# Density of states near the Fermi level, density and mean nearest-neighbour distance of crystals of two elements

This table gives density of states near the Fermi level, density and mean nearest-neighbour distance for 9 crystals of two elements. The values are not measured. They were calculated with RPBE, using Quantum ESPRESSO. The mean atomic mass follows from the chemical formula alone, so it is not a calculated result.

```
crystal    structure  DOS within 0.2 eV of the Fermi level (states/eV per atom)  density (g/cm³)  mean nearest-neighbour distance (Å)  mean atomic mass (u)
IrMo3          P-6m2                                                      1.003            12.64                                2.767                120.02
PdSb        P6_3/mmc                                                      0.716             7.28                                2.698                114.09
PdSb     zinc blende                                                      0.787             6.77                                2.630                114.09
WSi          WC type                                                      0.332            11.57                                2.534                105.96
WN           WC type                                                      0.538            15.69                                2.212                 98.92
WC           WC type                                                      0.142            15.30                                2.215                 97.93
HfN        rock salt                                                      0.320            13.44                                2.282                 96.25
HfC        rock salt                                                      0.137            12.38                                2.338                 95.25
BaAl4         I4/mmm                                                      0.266             3.39                                2.884                 49.05
```

WN has the highest density, 15.69 g/cm³. BaAl4 has the lowest, 3.39 g/cm³. When the crystals are compared by density, those with a higher density mostly have a smaller mean nearest-neighbour distance.

The tendency does not hold for IrMo3 and PdSb (zinc blende). For IrMo3, the density is 12.64 g/cm³ and the mean nearest-neighbour distance is 2.767 Å. For PdSb (zinc blende), they are 6.77 g/cm³ and 2.630 Å. So IrMo3 has the higher density but the larger mean nearest-neighbour distance. For the 3 crystals that contain tungsten, the mean density is 14.19 g/cm³, compared with 9.32 g/cm³ for the others.

With RPBE, calculated volumes tend to be slightly too large. As a result, the densities come out slightly too low.